**Distance to the site's neighbours, substitution energy and change in volume per atom of niobium-doped crystals**

This record gives calculated distance to the site's neighbours, substitution energy and change in volume per atom for 7 niobium-doped crystals. The calculations were run in GPAW with r2SCAN+D3(BJ).

\begin{tabular}{lrrrrr}
\hline
crystal & crystal structure & defect & mean distance to neighbours (Å) & substitution energy (eV) & change in volume (\%) \\
\hline
W2TeSeS2 & P3m1 & Nb-doped, cell of 24 atoms & 2.5862 & -1.052 & 0.727 \\
WMoTe2Se2 & P3m1 & Nb-doped, cell of 24 atoms & 2.6582 & -1.230 & 0.461 \\
Mo2TeS3 & P3m1 & Nb-doped, cell of 24 atoms & 2.4555 & -1.156 & 0.333 \\
WS2 & P6\_3/mmc & Nb-doped, cell of 24 atoms & 2.4354 & -0.849 & 0.318 \\
HfTiS4 & P-3m1 & Nb-doped, cell of 24 atoms & 2.4803 & 1.050 & 0.150 \\
ZrHfTa2Te8 & P2/m & Nb-doped, cell of 24 atoms & 2.8201 & -0.335 & -0.116 \\
PtSnSe2S2 & P3m1 & Nb-doped, cell of 24 atoms & 2.5492 & -1.374 & -0.763 \\
\hline
\end{tabular}

The change in volume per atom and the substitution energy appeared unrelated for this set. Of the entries, 3 contain selenium. Their mean substitution energy was −1.219 eV, against −0.322 eV for the others. The energies listed were for neutral defects, referenced to the pure elements as the source and sink of atoms.